### Density, mean nearest-neighbour distance and density of states near the Fermi level across a set of crystals of space group R-3m

We have now calculated the density, mean nearest-neighbour distance and density of states near the Fermi level for 15 crystals of space group R-3m, using LDA in VASP, and the results are collected in the table.

| crystal | density (g/cm³) | mean nearest-neighbour distance (Å) | DOS within 0.2 eV of the Fermi level (states/eV per atom) |
|---|---|---|---|
| PtRu | 17.6 | 2.698 | 1.35 |
| Ta2C | 15.3 | 2.157 | 0.61 |
| Hf2CO | 13.7 | 2.239 | 0.26 |
| HfTiN2 | 10.4 | 2.153 | 0.38 |
| Hg2SeS | 10.1 | 2.746 | 0.48 |
| ZnAg | 9.7 | 2.711 | 0.27 |
| La2GaInAg4 | 8.8 | 2.994 | 0.37 |
| MgZrBi2 | 8.4 | 2.976 | 0.45 |
| Nb4VN5 | 8.2 | 2.141 | 0.55 |
| Zr2Nb3N5 | 8.2 | 2.202 | 0.40 |
| Zr2Ti3N5 | 6.5 | 2.142 | 0.38 |
| Sc2AsO | 5.2 | 2.376 | 0.44 |
| ScBN2 | 4.3 | 1.956 | 0.02 |
| Li6ZnCd | 2.9 | 2.698 | 0.44 |
| Ca2N | 2.3 | 2.376 | 0.30 |

Knowing the mean nearest-neighbour distance of a crystal in this table tells us little about its density. Compare PtRu and ZnAg. Their mean nearest-neighbour distance values, 2.698 Å and 2.711 Å, are nearly equal, whereas their density values, 17.6 g/cm³ and 9.7 g/cm³, are clearly apart.